Below are the density and lattice parameter a of 6 crystals of space group I-42d that contain arsenic. All values come from calculations with mBEEF in VASP.

| crystal | density (g/cm³) | a (Å) |
|---|---|---|
| MgSiAs2 | 3.606 | 5.8843 |
| CdSiAs2 | 5.037 | 5.9091 |
| SiSnAs2 | 5.069 | 6.7440 |
| GaAlAs2 | 4.465 | 5.6895 |
| SiPbAs2 | 6.286 | 6.8353 |
| ZnSiAs2 | 4.691 | 5.6215 |

Among these crystals, SiPbAs2 has the largest lattice parameter a, at 6.8353 Å, while ZnSiAs2 has the smallest, at 5.6215 Å. Taken over the whole table, a higher density is mostly found together with a larger lattice parameter a. The tendency does not hold for MgSiAs2 and ZnSiAs2. Of the two, MgSiAs2 has the larger lattice parameter a (5.8843 Å against 5.6215 Å), while its density is lower: 3.606 g/cm³ against 4.691 g/cm³.